**Density of states near the Fermi level, defect formation energy, maximum atomic spin moment and outward shift of the neighbours of point defects in crystals that contain manganese**

The density of states near the Fermi level, defect formation energy, maximum atomic spin moment and outward shift of the neighbours given here for 15 point defects in crystals that contain manganese were obtained by calculation, using PBEsol as implemented in the unnamed plane-wave code.

\begin{tabular}{lrrrrrr}
\hline
crystal & crystal structure & defect & DOS within 0.4 eV of the Fermi level (states/eV per atom) & defect formation energy (eV) & max. spin moment of an atom (μB) & mean outward shift of neighbours (Å) \\
\hline
MnAlFeAu & F-43m & Au-on-Mn antisite, cell of 32 atoms & 0.552 & 0.35 & 3.0 & 0.05 \\
MnPd2 & Pnma & Mn-on-Pd antisite (site 1 of 2), cell of 24 atoms & 0.540 & 0.35 & 3.7 & -0.01 \\
Mn2ZnO6 & P-31m & O vacancy, cell of 26 atoms & 0.391 & 0.88 & 2.2 & 0.27 \\
LiMnAs & P4/nmm & Mn vacancy, cell of 23 atoms & 0.292 & 1.12 & 3.3 & -0.07 \\
MnAl2Ni & P4/mmm & Mn-on-Ni antisite, cell of 32 atoms & 0.650 & 1.14 & 2.1 & 0.04 \\
Ta2V3Mn & R-3m & Mn-on-Ta antisite, cell of 24 atoms & 0.739 & 1.64 & 2.5 & -0.01 \\
MnZnNi6 & P4/mmm & Ni vacancy (site 2 of 2), cell of 31 atoms & 1.246 & 1.78 & 3.1 & -0.02 \\
MnCuSb & I-4m2 & Mn-on-Sb antisite, cell of 24 atoms & 0.468 & 2.07 & 3.8 & -0.03 \\
TiMnRh2 & Heusler & Rh vacancy, cell of 31 atoms & 0.523 & 2.12 & 3.6 & -0.09 \\
MnFe6Co & Amm2 & Fe vacancy (site 1 of 4), cell of 31 atoms & 1.060 & 2.12 & 2.5 & -0.07 \\
MnFeCoNi5 & P4/mmm & Ni vacancy (next to 2 Co, 2 Fe, 2 Mn and 6 Ni), cell of 31 atoms & 0.962 & 2.14 & 3.1 & -0.02 \\
Mn2GaCo4Si & R-3m & Mn-on-Si antisite, cell of 32 atoms & 0.497 & 2.15 & 2.7 & 0.02 \\
VMnO4 & Cmmm & Mn-on-V antisite, cell of 24 atoms & 0.411 & 2.32 & 2.3 & 0.00 \\
BaMn2As2 & I4/mmm & Ba vacancy, cell of 24 atoms & 0.460 & 3.19 & 3.0 & -0.03 \\
MnCrO4 & Cmmm & O vacancy (next to 2 Cr and 1 Mn), cell of 23 atoms & 0.414 & 3.23 & 2.7 & 0.12 \\
\hline
\end{tabular}

The defect formation energy hardly separates the Ba vacancy in BaMn2As2 (3.19 eV) from the O vacancy in MnCrO4 (3.23 eV), whereas the outward shift of the neighbours does: -0.03 Å for the Ba vacancy in BaMn2As2 and 0.12 Å for the O vacancy in MnCrO4. Knowing the defect formation energy of a crystal in this set does not tell you much about its outward shift of the neighbours.

The defects are neutral, and their energies are for atoms exchanged with the pure elements.